Films that contain sulfur, calculated mean nearest-neighbour distance and electron affinity

Each row gives mean nearest-neighbour distance and electron affinity for one of 9 films that contain sulfur. The numbers were calculated with LDA, using SIESTA.

```
crystal         crystal structure    film  mean nearest-neighbour distance (Å)  electron affinity (eV)
CdS(110)              zinc blende  14.4 Å                                 2.47                    4.48
Ge2TeS(11-20)                 R3m   6.0 Å                                 2.50                    4.33
CdHgS2(11-20)                 R3m   6.2 Å                                 2.47                    4.19
CdHgSeS(11-20)               P3m1   6.4 Å                                 2.51                    4.12
Zn2SeS(11-20)                P3m1   5.8 Å                                 2.31                    3.56
MgZnSeS(11-20)               P3m1   8.1 Å                                 2.36                    3.48
PbS(001)                rock salt  11.8 Å                                 2.76                    3.42
MgCdTeS(11-20)                R3m   4.3 Å                                 2.48                    3.40
Li2S(11-20)              P6_3/mmc   9.7 Å                                 2.29                    2.03
```

- The table shows no clear link between mean nearest-neighbour distance and electron affinity.
- The mean nearest-neighbour distance of CdS(110) (2.47 Å) is close to that of MgCdTeS(11-20) (2.48 Å). The electron affinity, however, is 4.48 eV for CdS(110) and 3.40 eV for MgCdTeS(11-20).
- Of all entries, PbS(001) has the largest mean nearest-neighbour distance, 2.76 Å. Li2S(11-20) has the smallest one, 2.29 Å.